## Mean nearest-neighbour distance and minimum direct gap computed for films with (110) faces that contain oxygen

Calculated mean nearest-neighbour distance and minimum direct gap of 9 films with (110) faces that contain oxygen (PBE, Quantum ESPRESSO 7.5).

| crystal | crystal structure | film | mean nearest-neighbour distance (Å) | minimum direct gap (eV) |
|---|---|---|---|---|
| Y2Si2O7(110) | C2/m | 5.4 Å | 1.743 | 3.72 |
| TaAlO4(110) | I4_1md | 6.9 Å | 1.884 | 3.43 |
| TiSiO4(110) | I4_1md | 4.4 Å | 1.746 | 3.40 |
| ZnBeO2(110) | I-42d | 4.6 Å | 1.652 | 2.77 |
| SnSiO4(110) | C222_1 | 10.5 Å | 1.702 | 2.61 |
| MgZnO2(110) | P4/mmm | 6.4 Å | 2.133 | 2.47 |
| Ba2YNbO6(110) | Fm-3m | 6.0 Å | 2.124 | 2.27 |
| MgO(110) | rock salt | 9.0 Å | 2.048 | 2.03 |
| LaSO(110) | Cmce | 10.9 Å | 2.231 | 1.93 |

The largest minimum direct gap belongs to Y2Si2O7(110), at 3.72 eV. The smallest minimum direct gap belongs to LaSO(110), at 1.93 eV. As the mean nearest-neighbour distance rises, the minimum direct gap mostly falls.

TaAlO4(110) is an exception: its mean nearest-neighbour distance is larger than that of SnSiO4(110) (1.884 Å against 1.702 Å), yet its minimum direct gap is larger (3.43 eV against 2.61 eV). Y2Si2O7(110) and ZnBeO2(110) also depart from the tendency: the mean nearest-neighbour distance of Y2Si2O7(110) is larger (1.743 Å against 1.652 Å), but its minimum direct gap is larger (3.72 eV against 2.77 eV). For the 3 crystals that contain silicon, the minimum direct gap averages 3.24 eV. The remaining crystals average 2.48 eV.